## Mean nearest-neighbour distance and net spin moment per atom of crystals that contain tin

Below are the mean nearest-neighbour distance and net spin moment per atom of 8 crystals that contain tin. They come from PBE calculations in VASP.

```json
[
  {"crystal": "Sr2RuSnO6", "structure": "Fm-3m", "mean nearest-neighbour distance (Å)": 2.175, "net moment per atom (μB)": 0.20},
  {"crystal": "YMn6Sn6", "structure": "P6/mmm", "mean nearest-neighbour distance (Å)": 2.769, "net moment per atom (μB)": 0.99},
  {"crystal": "Ba2VSnO6", "structure": "P4/mmm", "mean nearest-neighbour distance (Å)": 2.173, "net moment per atom (μB)": 0.10},
  {"crystal": "Mn3Sn", "structure": "P6_3/mmc", "mean nearest-neighbour distance (Å)": 2.529, "net moment per atom (μB)": 1.30},
  {"crystal": "V4W4Si3Sn", "structure": "P-43m", "mean nearest-neighbour distance (Å)": 2.559, "net moment per atom (μB)": 0.30},
  {"crystal": "MnCu2SnSe4", "structure": "I-42m", "mean nearest-neighbour distance (Å)": 2.474, "net moment per atom (μB)": 0.60},
  {"crystal": "Sr3Ru2SnO9", "structure": "P4/mmm", "mean nearest-neighbour distance (Å)": 2.155, "net moment per atom (μB)": 0.27},
  {"crystal": "FePdSn2", "structure": "P6/mmm", "mean nearest-neighbour distance (Å)": 2.719, "net moment per atom (μB)": 0.57}
]
```

In most cases, a larger net spin moment per atom goes with a larger mean nearest-neighbour distance. Mn3Sn and FePdSn2 go against this trend. The net spin moment per atom of Mn3Sn is larger (1.30 μB against 0.57 μB). Yet its mean nearest-neighbour distance is smaller: 2.529 Å against 2.719 Å. The largest mean nearest-neighbour distance in the table belongs to YMn6Sn6 (2.769 Å). The smallest mean nearest-neighbour distance belongs to Sr3Ru2SnO9 (2.155 Å).